Crystals of three elements: density and mean nearest-neighbour distance

For 9 crystals of three elements we calculated the density and mean nearest-neighbour distance with PET-OMat-S, using UPET 0.3.1, and the results are collected in the following table. The mean atomic mass simply follows from each formula and does not come from the calculations.

| crystal | structure | mean atomic mass (u) | density (g/cm³) | mean nearest-neighbour distance (Å) |
|---|---|---|---|---|
| MgSnO2 | Pm | 43.75 | 4.237 | 2.0529 |
| Ga2Cd4O7 | P6_3/mmc | 53.93 | 6.250 | 2.1183 |
| TiMoC2 | P-3m1 | 41.96 | 6.528 | 2.2064 |
| Cr6GeSn | P-3m1 | 62.91 | 7.874 | 2.4822 |
| DyFeNi4 | P-6m2 | 75.52 | 9.135 | 2.4927 |
| Zr3TiS8 | R-3m | 48.17 | 3.504 | 2.5056 |
| Sn2SeS3 | Ima2 | 68.76 | 4.543 | 2.6243 |
| Ge2SnSe3 | Immm | 83.48 | 5.677 | 2.8398 |
| Sr2HgP2 | Ibam | 87.56 | 5.207 | 2.8696 |

Crystals with a larger mean nearest-neighbour distance mostly have a higher mean atomic mass as well. Zr3TiS8 and Cr6GeSn go against this. Although Zr3TiS8 has the larger mean nearest-neighbour distance of the two, 2.5056 Å against 2.4822 Å, its mean atomic mass is lower, 48.17 u against 62.91 u. Of the crystals in the table, Sr2HgP2 has the largest mean nearest-neighbour distance, at 2.8696 Å, and MgSnO2 has the smallest mean nearest-neighbour distance, at 2.0529 Å.